This section reports the lattice parameter b and density of 8 crystals of space group P2/m. The values were computed at the rSCAN level using VASP.

```
crystal,b (Å),density (g/cm³)
Ag3Pt,4.7379,12.863
ScGa2InN4,3.1339,6.889
Y2ScInN4,3.3600,6.142
BaCaMg4Bi4,4.8261,5.704
ScAl2InN4,3.0566,5.549
BaCaMg4Sb4,4.7322,4.128
BaCaMg4As4,4.4141,3.783
BaCaMg4P4,4.2920,2.837
```

No clear trend connects the density with the lattice parameter b here. Among the 4 entries that contain calcium, the mean density is 4.113 g/cm³. Among the other entries, it is 7.861 g/cm³. The density ranges from 2.837 g/cm³ for BaCaMg4P4 to 12.863 g/cm³ for Ag3Pt.